We calculated density of states near the Fermi level and elastic constant C13 for 9 crystals of space group P-3m1 that contain copper. The method was PBEsol, and the program was the unnamed code.

```
crystal    DOS within 0.2 eV of the Fermi level (states/eV per atom)  C13 (GPa)
CuIr                                                            0.86     146.78
AlCu2Ru                                                         0.81      96.61
CuAuGe2                                                         0.33      74.75
Al3NiCu2                                                        0.20      73.67
In2CuAu                                                         0.43      73.11
CuAuSn2                                                         0.32      63.65
In3Cu2                                                          0.38      58.48
Cu3AuSn4                                                        0.32      56.95
SrCaCu2P2                                                       0.15      43.85
```

Where the density of states near the Fermi level is higher, the elastic constant C13 is usually higher too. In3Cu2 and Al3NiCu2 go against the tendency. The density of states near the Fermi level is higher for In3Cu2, at 0.38 states/eV per atom against 0.20 states/eV per atom. Its elastic constant C13 is still lower, at 58.48 GPa against 73.67 GPa. CuIr has the highest density of states near the Fermi level in the table, at 0.86 states/eV per atom. SrCaCu2P2 has the lowest, at 0.15 states/eV per atom.